A comparison of effective hole mass, mean nearest-neighbour distance, effective electron mass and band gap in crystals that contain bromine

The table gives calculated values of the effective hole mass, mean nearest-neighbour distance, effective electron mass and band gap for 10 crystals that contain bromine. The calculations were done in VASP with r2SCAN+D3(BJ).

| crystal | hole mass (mₑ) | mean nearest-neighbour distance (Å) | electron mass (mₑ) | band gap (eV) |
|---|---|---|---|---|
| HBr (Cmc2_1) | 1.23 | 1.450 | 0.4 | 5.3 |
| Be4I5Br3 (P1) | 2.95 | 2.287 | 0.9 | 4.7 |
| SiBr4 (P2_1/c) | 2.52 | 2.194 | 0.7 | 4.7 |
| SrCaBr4 (P4/nmm) | 1.41 | 2.904 | 0.4 | 3.7 |
| BiBr3 (P2_1/c) | 2.75 | 2.875 | 0.7 | 3.1 |
| InBr3 (C2/m) | 1.58 | 2.692 | 0.4 | 3.0 |
| SrSnBr4 (P4/nmm) | 1.01 | 2.941 | 0.6 | 2.9 |
| TiBr4 (C2/c) | 0.99 | 2.414 | 4.3 | 1.9 |
| LiAg3Br4 (Pm-3m) | 0.62 | 2.850 | 0.2 | 1.4 |
| BiBr (C2/m) | 0.46 | 2.940 | 0.2 | 0.9 |

HBr has the largest band gap in the table (5.3 eV), while the smallest band gap belongs to BiBr (0.9 eV). Crystals with a larger band gap mostly have a larger effective hole mass as well, although this is a tendency and not a strict rule. HBr departs from this tendency: its band gap is larger than that of BiBr3 (5.3 eV against 3.1 eV), yet its effective hole mass is smaller (1.23 mₑ against 2.75 mₑ).